This page collects ionisation energy, electron affinity and band gap for 13 single layers. All values come from LDA calculations in GPAW. A relaxation with PBEsol provides the crystal structures for these calculations.

| crystal | ionisation energy (eV) | electron affinity (eV) | band gap (eV) |
|---|---|---|---|
| AlN | 5.58 | 1.986 | 3.6 |
| BiSb3Te4Se2 | 5.27 | 4.653 | 0.6 |
| Al4PN3 | 5.01 | 3.317 | 1.7 |
| Zr2SeS3 | 6.20 | 5.565 | 0.6 |
| Al2PN | 4.83 | 3.829 | 1.0 |
| GaBiS3 | 6.14 | 4.846 | 1.3 |
| MgCdI3Cl | 6.34 | 4.097 | 2.2 |
| GeSnSe2S2 | 6.08 | 5.672 | 0.4 |
| ZrHfS4 | 6.50 | 5.515 | 1.0 |
| MoSe2 | 5.57 | 3.997 | 1.6 |
| In2TeS | 5.25 | 3.715 | 1.5 |
| AlBSb2 | 4.91 | 4.267 | 0.6 |
| ZrTiSeS2O3 | 5.21 | 4.799 | 0.4 |

For the 3 crystals that contain nitrogen, the mean band gap is 2.1 eV. For all others it is 1.0 eV. Most crystals that have a larger electron affinity show a smaller band gap. One departure is seen for GaBiS3, whose electron affinity of 4.846 eV is larger than the 4.267 eV of AlBSb2, while its band gap of 1.3 eV is larger than the 0.6 eV of AlBSb2.